Values of band gap, electron affinity and ionisation energy for 9 films with (11-20) faces are given below. They were computed with GPAW 26.7.0 using r2SCAN. Before the property calculations, each structure was relaxed with PBE.

\begin{tabular}{lrrrrr}
\hline
crystal & crystal structure & film & band gap (eV) & electron affinity (eV) & ionisation energy (eV) \\
\hline
BN(11-20) & wurtzite & 7.7 Å & 4.540 & 2.354 & 6.89 \\
Li3P(11-20) & P6\_3/mmc & 8.5 Å & 1.276 & 2.797 & 4.07 \\
SiGe(11-20) & wurtzite & 9.9 Å, H-capped & 1.601 & 3.165 & 4.77 \\
Zn2SeS(11-20) & P3m1 & 7.9 Å & 2.842 & 3.477 & 6.32 \\
MgCdTe2(11-20) & P3m1 & 9.3 Å & 2.453 & 3.502 & 5.96 \\
AlInAsP(11-20) & R3m & 12.4 Å & 1.359 & 3.999 & 5.36 \\
Ge(11-20) & R-3 & 17.5 Å, H-capped & 0.159 & 4.184 & 4.34 \\
GaAlP2(11-20) & R3m & 7.8 Å & 1.671 & 4.200 & 5.87 \\
InBP2(11-20) & – & 7 Å, P at the surface & 0.797 & 4.215 & 5.01 \\
\hline
\end{tabular}

The highest ionisation energy in the table is that of BN(11-20) (6.89 eV), the lowest that of Li3P(11-20) (4.07 eV). Band gap and ionisation energy tend to rise together across the table. Li3P(11-20) departs from the tendency relative to Ge(11-20): band gap 1.276 eV against 0.159 eV, ionisation energy 4.07 eV against 4.34 eV. Its ionisation energy is thus lower although its band gap is larger.